Exercise: comparing refractive index at 193 nm, formation energy and extinction coefficient at 193 nm across crystals of space group Cm

Here we look at 8 crystals of space group Cm. Their refractive index at 193 nm, formation energy and extinction coefficient at 193 nm were calculated with PBEsol, using VASP 6.6.1, and are collected in the table.

| crystal | refractive index at 193 nm | formation energy (eV/atom) | extinction coefficient at 193 nm |
|---|---|---|---|
| BaSrSb2O6 | 2.24 | -2.149 | 1.09 |
| LuScC3N6 | 2.16 | -0.788 | 1.38 |
| ScInC3N6 | 2.02 | -0.314 | 1.33 |
| YScC3N6 | 2.02 | -0.805 | 1.41 |
| Ag2HgSnSe2S2 | 1.98 | -0.218 | 1.81 |
| BaSrBi2O6 | 1.93 | -1.926 | 1.30 |
| Ag4TeSeS4 | 1.29 | -0.031 | 1.70 |
| Ag4TeSe3S2 | 1.19 | -0.041 | 1.65 |

The refractive index at 193 nm ranges from 1.19 for Ag4TeSe3S2 up to 2.24 for BaSrSb2O6. Crystals with a higher formation energy mostly have a lower refractive index at 193 nm. A case that runs against it is ScInC3N6, whose formation energy of -0.314 eV/atom exceeds the -1.926 eV/atom of BaSrBi2O6, while its refractive index at 193 nm of 2.02 is higher than the value for BaSrBi2O6, 1.93. Of the crystals in the table, 3 contain sulfur. Their mean refractive index at 193 nm is 1.49, compared with 2.07 for all the others.